On the band gap and mean nearest-neighbour distance of sheets that contain selenium

The following table holds calculated band gap and mean nearest-neighbour distance for 11 sheets that contain selenium. The calculations used revTPSS and were run in VASP.

| crystal | band gap (eV) | mean nearest-neighbour distance (Å) |
|---|---|---|
| AgBiP2Se6 | 1.6 | 2.33 |
| InSe | 1.8 | 2.66 |
| PtSeS | 1.6 | 2.44 |
| Pb8SeS7 | 1.7 | 2.70 |
| HfSeS | 0.8 | 2.58 |
| In2SeS | 2.0 | 2.60 |
| Ge2Bi2Se5 | 0.7 | 2.83 |
| Pb2SeS | 1.5 | 2.74 |
| AgBiSb2Se6 | 0.7 | 2.59 |
| GeSe2 | 0.0 | 2.56 |
| AgBiAs2Se6 | 0.9 | 2.44 |

The largest band gap in the table belongs to In2SeS, the smallest band gap to GeSe2. In this table, the mean nearest-neighbour distance and the band gap are not related in any clear way. Although the mean nearest-neighbour distance of In2SeS (2.60 Å) is close to that of AgBiSb2Se6 (2.59 Å), their band gaps differ clearly, at 2.0 eV and 0.7 eV.